The maximum zone-centre phonon frequencies without LO shift of crystals that contain antimony from calculation

Gathered in the table are 14 crystals that contain antimony, together with their maximum zone-centre phonon frequencies without LO shift as calculated with UPET 0.3.1 using PET-OMAD-S. The mean atomic mass given in the table is not a calculated result but follows directly from the chemical formula.

```
crystal         structure  mean atomic mass (u)  max. phonon at Γ, no LO shift (cm⁻¹)
Ga5Sb4As           P4/mmm                    91                                   142
ScNiSb       half-Heusler                    75                                   245
GaIn6Sb7              R3m                   115                                   200
B5SbP6                 Cm                    30                                   837
GaBSbP               P3m1                    58                                   662
AlGa4Sb5            I-4m2                    91                                   327
SnSb               P4/mmm                   120                                   121
Al2Ga2SbAs3         P-4m2                    67                                   355
Sn2SbI              P-6m2                   122                                   143
FeSbAs             Pmn2_1                    84                                   309
AlIn3Sb2P2           Amm2                    85                                   357
VSbTe4             Pmn2_1                   114                                   258
In2SbAs             P-4m2                   107                                   198
GeSb2S4             I-4m2                    63                                   227
```

Taken together, the entries show the mean atomic mass falling as the maximum zone-centre phonon frequency without LO shift grows in most cases, so that a higher maximum zone-centre phonon frequency without LO shift mostly goes with a lower mean atomic mass. One departure from the trend concerns AlGa4Sb5 and GeSb2S4. Although the maximum zone-centre phonon frequency without LO shift of AlGa4Sb5 is higher, at 327 cm⁻¹ compared with 227 cm⁻¹, its mean atomic mass is higher, 91 u against 63 u. The comparison of GaIn6Sb7 with Ga5Sb4As also breaks the pattern: with 200 cm⁻¹ against 142 cm⁻¹, GaIn6Sb7 has the higher maximum zone-centre phonon frequency without LO shift of the two, while its mean atomic mass (115 u) is higher than that of Ga5Sb4As (91 u). A mean maximum zone-centre phonon frequency without LO shift of 619 cm⁻¹ is found for the 3 crystals that contain phosphorus, whereas the others reach an average of 230 cm⁻¹.

These calculations leave open whether each of the crystals can be made, and several of them have so far existed only on paper.